Estimated Vickers hardness and longitudinal speed of sound of crystals of two elements

Calculations with PET-MAD-S 1.6 in UPET 0.3.1 were carried out for 14 crystals of two elements, and the resulting estimated Vickers hardness and longitudinal speed of sound are collected in the table.

| crystal | estimated Vickers hardness (GPa) | longitudinal speed of sound (km/s) |
|---|---|---|
| Ge3C (Cm) | 9.79 | 5.79 |
| Si9C (R3m) | 9.14 | 8.61 |
| InN (wurtzite) | 8.24 | 5.55 |
| SiSn (wurtzite) | 4.50 | 4.71 |
| InAs (wurtzite) | 4.05 | 4.08 |
| GaSb (zinc blende) | 4.34 | 3.98 |
| Ge7C (P3m1) | 7.17 | 5.10 |
| Ge4C (I-4m2) | 8.85 | 5.60 |
| Ge9Sn (R3m) | 4.89 | 4.35 |
| Si3Sn (P3m1) | 6.15 | 5.93 |
| GeSn (zinc blende) | 3.10 | 3.75 |
| Si5C (P3m1) | 9.52 | 8.65 |
| Si5Sn3 (P-43m) | 5.50 | 5.28 |
| Si9Sn (R3m) | 7.32 | 7.09 |

- Where a crystal has a higher longitudinal speed of sound than another, its estimated Vickers hardness is in most cases higher as well.
- Exceptions exist, such as Si3Sn compared with InN. The longitudinal speed of sound of Si3Sn (5.93 km/s) is higher than that of InN (5.55 km/s), but its estimated Vickers hardness (6.15 GPa) is lower than 8.24 GPa.
- The lowest longitudinal speed of sound is obtained for GeSn (3.75 km/s) and the highest longitudinal speed of sound for Si5C (8.65 km/s).